### Calculated maximum zone-centre phonon frequency without LO shift and bulk modulus for crystals of space group Imm2

Below are the maximum zone-centre phonon frequency without LO shift and bulk modulus of 9 crystals of space group Imm2. We calculated them with MACE-MPA-0, using MACE.

```
crystal	max. phonon at Γ, no LO shift (cm⁻¹)	bulk modulus (GPa)
BaSrSb	108.72	26
Co3Pd	245.21	186
AlGa2Sb3	282.25	51
AlGa6Sb7	284.15	50
SrZn2Si2	289.99	57
GaIn4AsP4	327.68	66
Hf3MoN2	527.07	187
Al2GaAsN2	559.70	119
TiTaWC3	638.33	338
```

- Of all the crystals here, TiTaWC3 has the highest bulk modulus: 338 GPa. At the other end sits BaSrSb, with 26 GPa.
- Crystals with a higher maximum zone-centre phonon frequency without LO shift tend to have a higher bulk modulus as well. The rule is not strict.
- SrZn2Si2 is an exception. Its maximum zone-centre phonon frequency without LO shift is higher than that of Co3Pd (289.99 cm⁻¹ against 245.21 cm⁻¹). Yet its bulk modulus is lower: 57 GPa against 186 GPa.
- Split the table in two. The 3 crystals that contain antimony have a mean bulk modulus of 42 GPa. The others have a mean of 159 GPa.